Formation energy, maximum atomic spin moment and volume per atom for a set of crystals of space group Pbcm

I calculated the formation energy, maximum atomic spin moment and volume per atom of 11 crystals of space group Pbcm with PBE+U in VASP 6.6.1, and the results are in the table below. The mean atomic mass is given by the formula alone, so it is not a calculated result.

```
crystal   mean atomic mass (u)  formation energy (eV/atom)  max. spin moment of an atom (μB)  volume per atom (Å³)
KVO3                        28                       -2.42                              0.00                 16.97
RbVO3                       37                       -2.42                              0.00                 18.64
CsVO3                       46                       -2.43                              0.00                 20.93
KLaVO4                      42                       -2.96                              0.99                 14.43
KYVO4                       35                       -2.97                              1.00                 13.70
KYCrO4                      35                       -2.72                              2.07                 13.43
RbLaCrO4                    49                       -2.67                              2.08                 14.85
EuGe3Sn2                   101                       -0.10                              6.75                 26.50
GdZrAgO4                    60                       -3.09                              6.84                 15.54
NaGdVO4                     42                       -2.92                              6.84                 12.80
GdPd2Sn3                   121                       -0.64                              6.95                 22.55
```

If you separate the 3 crystals that contain gadolinium from the others, the mean maximum atomic spin moment comes to 6.88 μB for them and 1.61 μB for the rest. On the whole, the maximum atomic spin moment tends to be larger where the mean atomic mass is higher. Compare CsVO3 and KYCrO4: the mean atomic mass is higher for CsVO3 (46 u, against 35 u), but the maximum atomic spin moment is smaller (0.00 μB, against 2.07 μB). Of RbLaCrO4 and NaGdVO4, RbLaCrO4 has the higher mean atomic mass, 49 u to 42 u, and still its maximum atomic spin moment (2.08 μB) is smaller than that of NaGdVO4 (6.84 μB). So this pair breaks the tendency too.

One limitation is that calculations of this kind can't tell whether all these crystals can be made. Some of them have only been described on paper.